## Overview of density, volume per atom and minimum direct gap in crystals that contain boron

The table lists the density, volume per atom and minimum direct gap of 10 crystals that contain boron, calculated with PBEsol in Quantum ESPRESSO.

| crystal | structure | density (g/cm³) | volume per atom (Å³) | minimum direct gap (eV) |
|---|---|---|---|---|
| B2O3 | P3_121 | 2.548 | 9.07 | 6.65 |
| LaB2ClO4 | P-1 | 4.054 | 13.31 | 4.68 |
| KZn2BCl2O3 | R32 | 2.720 | 20.32 | 4.21 |
| SrAl2B2S7 | R32 | 2.040 | 26.29 | 2.43 |
| Al2InBN4 | P-42m | 4.791 | 10.21 | 2.00 |
| Ga5BP6 | Cm | 4.096 | 18.42 | 1.46 |
| AlB3P2N2 | R3m | 3.119 | 9.94 | 0.95 |
| Ga2InB2P5 | I-4m2 | 4.163 | 17.18 | 0.36 |
| GaInBP3 | P3m1 | 4.255 | 18.75 | 0.22 |
| Al3BSb4 | P-4m2 | 4.598 | 26.13 | 0.16 |

Of the crystals in the table, Al2InBN4 has the highest density, at 4.791 g/cm³, and SrAl2B2S7 has the lowest density, at 2.040 g/cm³. Crystals with a larger minimum direct gap tend to have a lower density, though not without exception. One exception is Al2InBN4 compared with Ga2InB2P5. Its minimum direct gap of 2.00 eV exceeds the 0.36 eV of Ga2InB2P5, while its density of 4.791 g/cm³ is higher than the 4.163 g/cm³ of Ga2InB2P5. Crystals that contain indium, 3 in total, average 4.403 g/cm³ in density, compared with 3.311 g/cm³ for the remaining ones.